## Point defects in crystals that contain arsenic and their distance to the site's neighbours and change in volume per atom

Below are the distance to the site's neighbours and change in volume per atom of 12 point defects in crystals that contain arsenic. All values were calculated with MACE-MPA-0 using MACE.

| crystal | crystal structure | defect | mean distance to neighbours (Å) | change in volume (%) |
|---|---|---|---|---|
| Al2Ga2AsN3 | Cm | 12.5% Pb | 2.2585 | 3.12 |
| BaRu2As2 | I4/mmm | P-doped, cell of 25 atoms | 2.3199 | -0.62 |
| K4ZnAs2 | R-3m | Cd-doped, cell of 28 atoms | 2.4974 | 1.26 |
| Fe2As | P4/nmm | 25% Ge | 2.4975 | -0.29 |
| Al3Ga3SbAs5 | P3m1 | Zn-doped, cell of 48 atoms | 2.5048 | 0.61 |
| Ga4AsP3 | P3m1 | Se-doped, cell of 32 atoms | 2.5495 | -0.06 |
| CsY2AsC | P4mm | 8.33% Ca, +1% biaxial strain in the (001) plane | 2.6294 | 0.05 |
| AlIn2AsP2 | I-4m2 | S-doped, cell of 30 atoms | 2.6440 | -0.99 |
| AlAs | zinc blende | 12.5% Bi | 2.6821 | 3.65 |
| Ga4SbAs2P | R3m | Te-doped, cell of 32 atoms | 2.7101 | 0.24 |
| GaIn2SbAs2 | P3m1 | 25% Sn | 2.7305 | 1.79 |
| GaInAsN | P3m1 | Sn-doped, cell of 32 atoms | 2.7338 | 0.49 |

At the top end of the change in volume per atom column is AlAs with 12.5% Bi (3.65 %), and at the bottom end is S-doped AlIn2AsP2 (-0.99 %). Put side by side, the distance to the site's neighbours and change in volume per atom values show no clear pattern.